## Results for crystals of space group R3m that contain phosphorus: lattice parameter a, band gap and formation energy

For 7 crystals of space group R3m that contain phosphorus, the lattice parameter a, band gap and formation energy were calculated with HSE06 using the unnamed code. The results are tabulated below. Mean atomic masses were taken from the chemical formulas, not from the calculations.

```
crystal     mean atomic mass (u)  a (Å)  band gap (eV)  formation energy (eV/atom)
In5Sb3P2                  100.13  4.445           0.00                      -0.210
In5As2PN2                  78.29  3.956           0.00                       0.048
Ga3In2P5                   59.37  3.985           1.64                      -0.409
Al2Ga3SbP4                 50.88  3.961           0.65                      -0.494
CuGePS                     49.80  3.759           0.65                      -0.302
ZnAlPS                     38.85  3.856           3.02                      -0.861
Al5As2PN2                  34.37  3.611           0.00                      -0.571
```

In5Sb3P2 had the largest lattice parameter a, at 4.445 Å, and Al5As2PN2 the smallest, at 3.611 Å. The mean atomic mass mostly rose with the lattice parameter a across the table. Ga3In2P5 (lattice parameter a 3.985 Å, mean atomic mass 59.37 u) and In5As2PN2 (lattice parameter a 3.956 Å, mean atomic mass 78.29 u) did not fit: the crystal with the larger lattice parameter a had the lower mean atomic mass. Averaged over the 3 crystals that contain indium, the lattice parameter a was 4.129 Å, against 3.797 Å for the rest.